# Calculated band gap, density, mean nearest-neighbour distance and formation energy of crystals of space group R-3

For 16 crystals of space group R-3, I calculated the band gap, density, mean nearest-neighbour distance and formation energy with PBE in CP2K. The results are in the table below.

```
crystal     band gap (eV)  density (g/cm³)  mean nearest-neighbour distance (Å)  formation energy (eV/atom)
La2ScAlO6             4.5            5.990                                2.050                      -3.354
LuScB2O6              4.4            5.133                                1.553                      -3.024
MgTiO3                3.6            3.748                                1.916                      -2.896
La2TiPbO6             2.2            6.768                                2.126                      -2.739
La2AlRuO6             0.0            6.945                                2.035                      -2.623
TiZnO3                3.1            5.009                                1.914                      -2.378
CdTiO3                2.9            5.628                                1.964                      -2.245
SiPbB2O6              4.4            5.450                                1.553                      -2.158
ZrAg2WO6              1.5            7.710                                2.048                      -1.891
TaPb2BiO6             2.0            9.574                                2.164                      -1.769
SiGe3O8               0.9            5.902                                1.870                      -1.514
Ir3RuO8               0.0           11.314                                2.005                      -0.791
Li2TaNbSe6            0.0            5.708                                2.591                      -0.761
TaAl10Co              0.0            4.559                                2.692                      -0.132
Al10CoMo              0.0            3.882                                2.678                      -0.124
Al10CoW               0.0            4.695                                2.680                      -0.078
```

The mean band gap is 2.5 eV for the 12 crystals that contain oxygen, against 0.0 eV for the rest. The formation energy and the band gap tend to move in opposite directions: crystals with a higher formation energy mostly show a smaller band gap. This does not hold for TaPb2BiO6 and La2AlRuO6. The formation energy of TaPb2BiO6 is higher, at -1.769 eV/atom against -2.623 eV/atom, but its band gap is larger, at 2.0 eV against 0.0 eV. Another exception is SiPbB2O6, whose formation energy of -2.158 eV/atom is higher than that of La2TiPbO6 (-2.739 eV/atom), while its band gap (4.4 eV) is nonetheless larger than the value for La2TiPbO6 (2.2 eV). I would add that PBE tends to give band gaps smaller than those measured.